**Table of density and volume per atom for crystals of space group R-3c that contain oxygen**

Calculations with PET-OMat-S+D3(BJ) in UPET 0.3.1 were carried out for 11 crystals of space group R-3c that contain oxygen, and the resulting density and volume per atom are tabulated below.

| crystal | density (g/cm³) | volume per atom (Å³) |
|---|---|---|
| Al2O3 | 3.941 | 8.592 |
| Ga2O3 | 6.271 | 9.926 |
| Rh2O3 | 7.930 | 10.629 |
| LiTaO3 | 7.349 | 10.660 |
| LaAlO3 | 6.518 | 10.899 |
| Sc2O3 | 3.909 | 11.716 |
| Na2Sb4O11 | 5.761 | 12.022 |
| In2O3 | 7.070 | 13.041 |
| Y2O3 | 5.181 | 14.474 |
| Ba4HfO6 | 6.739 | 18.453 |
| Cs6Cl4O | 3.719 | 38.773 |

A density of 7.930 g/cm³ is calculated for Rh2O3, the highest value in the table. The lowest, 3.719 g/cm³, belongs to Cs6Cl4O. For these crystals, the density shows no clear dependence on the volume per atom. Mean atomic mass in u, divided by volume per atom in Å³ and multiplied by 1.6605, gives the density in g/cm³. For Al2O3 3.941 g/cm³, Ga2O3 6.271 g/cm³, In2O3 7.070 g/cm³, differing only in one element taken down a group, each step raises the density.